Table lists 15 crystals that contain nickel with mean nearest-neighbour distance and density, calculated with PBEsol in VASP 6.6.1. Mean atomic mass is not a calculated result. It follows from the formula.

```
crystal,mean atomic mass (u),mean nearest-neighbour distance (Å),density (g/cm³)
CoNi3Si8 (C2/m),38,2.3012,4.973
Ti2CoNi3Si6 (Amm2),42,2.3363,5.087
LiFeNi3AgO8 (R3m),34,1.9171,5.692
BaNiTeS (Pmm2),89,2.6088,5.982
Ni2PI (P3m1),69,2.2328,6.026
Al2CoNi (Cm),43,2.4357,6.054
Ni3SeO6 (R3),35,1.9238,6.079
Y2CoNiO6 (P4mm),39,1.9490,6.269
Ni2SeS (R3m),57,2.2550,6.662
Ni2Mo2SiGe3 (Pm),69,2.3907,7.972
LiIn3Ni6Sb3 (P-6m2),82,2.6137,8.596
MnFe2NiGe2 (P3m1),62,2.3717,8.726
CoNi3Sn4 (P2/m),89,2.5477,8.833
TbYNi4 (F-43m),80,2.6333,9.147
MnCoNiPd (Pmm2),70,2.4608,9.496
```

Of all entries, TbYNi4 has the largest mean nearest-neighbour distance and LiFeNi3AgO8 the smallest (2.6333 Å and 1.9171 Å). Where the mean atomic mass is higher, the mean nearest-neighbour distance is mostly larger too. Counterexample: mean atomic mass of Ni2PI is higher than that of Al2CoNi (69 u, 43 u), yet the mean nearest-neighbour distance of Ni2PI is smaller (2.2328 Å, 2.4357 Å).